# Table of elastic constant C12 and mean nearest-neighbour distance for crystals that contain niobium

We calculated the elastic constant C12 and mean nearest-neighbour distance of 18 crystals that contain niobium with MACE-MPA-0 in MACE. The results are collected in the table below.

| crystal | structure | C12 (GPa) | mean nearest-neighbour distance (Å) |
|---|---|---|---|
| SrNbRu2Si2 | P4mm | 80 | 2.589 |
| TaNbSiC | P4/mmm | 241 | 2.396 |
| Nb3CN2 | R32 | 243 | 2.245 |
| NbGaO4 | I-4m2 | 140 | 1.997 |
| Nb4VAlN6 | P3m1 | 201 | 2.127 |
| Nb3CoAgMo3 | R3 | 140 | 2.532 |
| Nb2S5 | I4/mmm | 55 | 2.352 |
| Sr2NbPbO6 | P4/mmm | 100 | 2.236 |
| Nb2Ni | I4/mcm | 193 | 2.593 |
| NbAs | I4_1md | 145 | 2.615 |
| Ta3NbO8 | P4/mmm | 324 | 2.142 |
| NbC | zinc blende | 113 | 2.095 |
| NbAs2 | I4/mmm | 166 | 2.790 |
| TiNbSe4 | P-4m2 | 76 | 2.616 |
| TaNbRuW | F-43m | 245 | 2.770 |
| NbSi3Ge2C2 | P3m1 | 101 | 2.121 |
| Mg7Nb | Fm-3m | 44 | 3.115 |
| TaNb5C6 | P-6 | 216 | 2.157 |

In this table, the elastic constant C12 and the mean nearest-neighbour distance show no clear relation. For Nb3CN2 and TaNbRuW, the elastic constant C12 is 243 GPa and 245 GPa, respectively, which is nearly the same. The mean nearest-neighbour distance is 2.245 Å and 2.770 Å, which is clearly different. Mg7Nb has the largest mean nearest-neighbour distance, 3.115 Å. NbGaO4 has the smallest, 1.997 Å.